# Computed elastic constant C11 and Young's modulus of crystals that contain tin

For 8 crystals that contain tin, the elastic constant C11 and Young's modulus given here come from MACE-MPA-0+D3(BJ) calculations run in MACE 0.3.16.

```
crystal    structure  C11 (GPa)  Young's modulus (GPa)
Sr2SnPbO6      Fm-3m     265.66                 174.17
CaSn3S4        Pm-3m     123.70                  57.54
SnPbI6            R3      18.93                  12.43
KLaHfSnO6     P4/mmm     304.55                 225.53
VSnS4           P3m1     121.01                  47.55
ZnSnO3           R3m     223.61                 103.59
BeSnAs2          R3m     121.38                  80.27
Al2CdSnO6      P-3m1     254.44                 132.99
```

Crystals with a higher elastic constant C11 mostly have a higher Young's modulus as well, though not without exception. The tendency does not hold for CaSn3S4 and BeSnAs2. With a higher elastic constant C11 (123.70 GPa against 121.38 GPa), CaSn3S4 still has a lower Young's modulus (57.54 GPa against 80.27 GPa). The mean elastic constant C11 is 262.06 GPa for the 4 crystals that contain oxygen and 96.25 GPa for all others.